# Crystals that contain lithium: band gaps

Calculated quantities: band gaps. Set: 11 crystals that contain lithium. Method: r2SCAN. Program: VASP. Prior to these calculations, all structures were relaxed with PBEsol. The column for mean atomic mass is derived from the composition alone.

```
crystal            mean atomic mass (u)  band gap (eV)
LiAgSb2O6 (R32)                    45.4          0.261
LiZn3SbO6 (R-3c)                   38.3          2.118
LiTaO3 (R-3)                       47.2          4.931
Li2PdO2 (Immm)                     30.5          1.641
Li2AuAsS4 (P-42m)                  51.8          0.421
LiNiH2 (P4/mmm)                    16.9          0.000
LiTlGe (P6_3mc)                    94.6          0.000
LiHf2BiO6 (I-42m)                  66.9          2.745
Li4MgGeO4 (C2/m)                   18.9          0.709
Li6SbAs (R-3m)                     29.8          1.239
Li2CuCl3 (P-3m1)                   30.6          3.054
```

Band gap and mean atomic mass do not follow each other in any evident way here.